Point defects in crystals that contain iodine: change in volume per atom and distance to the site's neighbours

We ran PBE+D3(BJ) calculations in GPAW 26.7.0 on 10 point defects in crystals that contain iodine, and the table shows the resulting change in volume per atom and distance to the site's neighbours.

| crystal | crystal structure | defect | change in volume (%) | mean distance to neighbours (Å) |
|---|---|---|---|---|
| CuIBr | P-4m2 | S-doped, cell of 24 atoms | -2.5 | 2.16 |
| BeI2 | Ibam | 10% B | -0.2 | 2.40 |
| NiIBr | R3m | Cl-doped, cell of 24 atoms | -0.8 | 2.48 |
| Ru2I3Br3 | Amm2 | 8.33% Te | -0.6 | 2.53 |
| TiPI | P3m1 | Se-doped, cell of 27 atoms | 1.0 | 2.55 |
| AuI | P4_2/ncm | 12.5% Te, +3% biaxial strain in the (001) plane | -1.1 | 2.57 |
| RhAsI | P3m1 | Sn-doped, cell of 27 atoms | 1.6 | 2.61 |
| VInP2I2 | P-6m2 | Cl-doped, cell of 24 atoms | -1.7 | 2.80 |
| Hf2P3I3 | Pm | 8.33% Se | -2.2 | 2.92 |
| SnPb2I6 | P3m1 | Bi-doped, cell of 36 atoms | 0.4 | 3.19 |

The distance to the site's neighbours ranges from 2.16 Å for S-doped CuIBr up to 3.19 Å for Bi-doped SnPb2I6. In this table the change in volume per atom and the distance to the site's neighbours show no clear relation to each other. The 3 crystals that contain bromine have a mean distance to the site's neighbours of 2.39 Å, while the others average 2.72 Å.